## Calculated density, elastic constant C33 and elastic constant C13 for crystals that contain silver

The numbers below are calculated, not measured. They give density, elastic constant C33 and elastic constant C13 for 15 crystals that contain silver, from SevenNet-l3i5 runs in SevenNet 0.13.0. The mean atomic mass only depends on the formula. It isn't one of the calculated values.

\begin{tabular}{lrrrrr}
\hline
crystal & structure & density (g/cm³) & C33 (GPa) & C13 (GPa) & mean atomic mass (u) \\
\hline
AgRe4 & I4/mmm & 17.98 & 363.76 & 250.3 & 170.54 \\
Mn2Ag3Pd3 & I4mm & 9.67 & 140.01 & 91.9 & 94.09 \\
CoCu2Ag & R3m & 9.14 & 247.89 & 85.8 & 73.47 \\
Co4Cu3Ag & I4/mmm & 9.01 & 244.79 & 149.9 & 66.78 \\
TaNbAg2O6 & R-3 & 7.74 & 237.91 & 133.0 & 58.56 \\
AgBiO2 & R-3m & 7.64 & 168.27 & 77.2 & 87.21 \\
AgSbTeSe & P3m1 & 6.71 & 79.58 & 48.6 & 109.05 \\
InAgTeS & R3m & 6.62 & 70.09 & 39.7 & 95.59 \\
YAgO2 & R-3m & 5.56 & 260.03 & 73.6 & 57.19 \\
InAgSe & P4/mmm & 5.53 & 31.49 & 3.9 & 100.55 \\
Sr2AgO4 & I4/mmm & 5.43 & 216.14 & 57.0 & 49.59 \\
ScAgO2 & R-3m & 5.40 & 310.76 & 81.6 & 46.21 \\
Al4CoAg & R-3m & 4.42 & 138.94 & 80.0 & 45.79 \\
Na3AgO3 & P4\_2/mnm & 3.49 & 81.54 & 32.2 & 32.12 \\
K5AgSe3 & P-62m & 2.69 & 43.05 & 3.3 & 60.03 \\
\hline
\end{tabular}

The elastic constant C13 ranges from 3.3 GPa for K5AgSe3 to 250.3 GPa for AgRe4. If you sort by elastic constant C13, the elastic constant C33 mostly rises along with it. A higher elastic constant C13 tends to mean a higher elastic constant C33. YAgO2 and Mn2Ag3Pd3 are a counterexample. With 91.9 GPa against 73.6 GPa, Mn2Ag3Pd3 has the higher elastic constant C13. But its elastic constant C33 is lower: 140.01 GPa, against 260.03 GPa for YAgO2. Compare ScAgO2 and Al4CoAg. Their elastic constants C13 are close, 81.6 GPa and 80.0 GPa. Their elastic constants C33, 310.76 GPa and 138.94 GPa, are clearly apart. The mean elastic constant C13 is 18.6 GPa for the 3 crystals that contain selenium. For all others it is 96.0 GPa.